# Crystals that contain silver, calculated mean nearest-neighbour distance and effective electron mass

The table below lists the mean nearest-neighbour distance and effective electron mass of 10 crystals that contain silver, calculated with PBE+D4 in CP2K.

```
crystal	structure	mean nearest-neighbour distance (Å)	electron mass (mₑ)
AlGaAg2O4	Pc	1.9287	0.281
NaLiAg8Cl10	P-1	2.6989	0.303
NaAgO	I4/mmm	2.1598	0.536
RbAgO	I4/mmm	2.3350	0.563
AgBiCl4	C2/m	2.7271	0.760
KAg3Cl4	Pm-3m	2.8574	0.289
K3AgCl4	Pm-3m	3.0587	0.381
CsAgO	I4/mmm	2.3867	0.501
AgPH2O2	C2/m	1.6146	0.732
KAgO	I4/mmm	2.2829	0.616
```

Sorting the crystals by effective electron mass did not bring the mean nearest-neighbour distance into any clear order. The mean nearest-neighbour distance ranged from 1.6146 Å for AgPH2O2 to 3.0587 Å for K3AgCl4.

Whether all of these crystals can actually be made was not shown by the calculations, and some exist only on paper.